Each row holds one of 11 point defects in crystals that contain fluorine. The columns give the maximum atomic spin moment and gap between filled and empty levels, calculated with HSE06@PBE in GPAW. Before these calculations, all structures were relaxed with PBE.

| crystal | crystal structure | defect | max. spin moment of an atom (μB) | gap between filled and empty levels (eV) |
|---|---|---|---|---|
| Ca2NF | R-3m | Ca vacancy, cell of 27 atoms | 0.2 | 1.0 |
| CaClF | Pmmn | 25% Se, +1.2% biaxial strain in the (100) plane | 0.3 | 1.2 |
| MgF2 | Imma | F vacancy (3-fold site), cell of 23 atoms | 0.0 | 1.3 |
| Y2P3H6F3 | P321 | F vacancy, cell of 41 atoms | 0.1 | 1.3 |
| RhF3 | R-3c | 16.7% O | 0.3 | 1.7 |
| SnF2 | P4_12_12 | Ga-doped, cell of 24 atoms | 0.3 | 1.7 |
| BaIF | P4/nmm | S-doped, cell of 24 atoms | 0.4 | 1.8 |
| NaSb3F10 | P6_3 | F vacancy (site 2 of 4), cell of 27 atoms | 0.3 | 2.1 |
| AlF3 | Cmcm | F vacancy (site 4 of 4), cell of 23 atoms | 0.1 | 2.2 |
| LiF | rock salt | F vacancy, cell of 31 atoms | 0.0 | 2.3 |
| LiPF6 | R-3 | F vacancy, +3% biaxial strain in the (0001) plane, cell of 31 atoms | 0.3 | 3.4 |

The largest value of the gap between filled and empty levels is 3.4 eV, for the F vacancy in LiPF6. The smallest is 1.0 eV, for the Ca vacancy in Ca2NF. The gap between filled and empty levels and the maximum atomic spin moment show no clear relation in this table.